Computed values for crystals of three elements: volume per atom and density

Calculations with PBEsol in GPAW gave the volume per atom and density of 9 crystals of three elements. The table below shows the results.

| crystal | volume per atom (Å³) | density (g/cm³) |
|---|---|---|
| V2MoO8 (Cmm2) | 12.9 | 3.799 |
| Ba3SrSi8 (Cmmm) | 23.9 | 4.189 |
| LiNbO3 (R3c) | 10.6 | 4.643 |
| HfTi3Si8 (Pmm2) | 14.5 | 5.222 |
| ZnInB4 (Pmmm) | 10.0 | 6.193 |
| MnIrS4 (P2_1/c) | 13.8 | 7.514 |
| Al4Ni3Pt (P4/mmm) | 12.4 | 8.000 |
| LuZnSn (Ima2) | 21.2 | 9.376 |
| ZnCdPt2 (P4/mmm) | 15.3 | 15.455 |

These crystals show no clear trend in the density with the volume per atom. Density follows from two quantities: the mean atomic mass and the volume per atom. The first divided by the second, with u and Å³ as units, gives g/cm³ after multiplication by 1.6605. The density ranges from 3.799 g/cm³ for V2MoO8 to 15.455 g/cm³ for ZnCdPt2. Averaged over the 3 crystals that contain zinc, the density is 10.341 g/cm³. Averaged over the others, it is 5.561 g/cm³.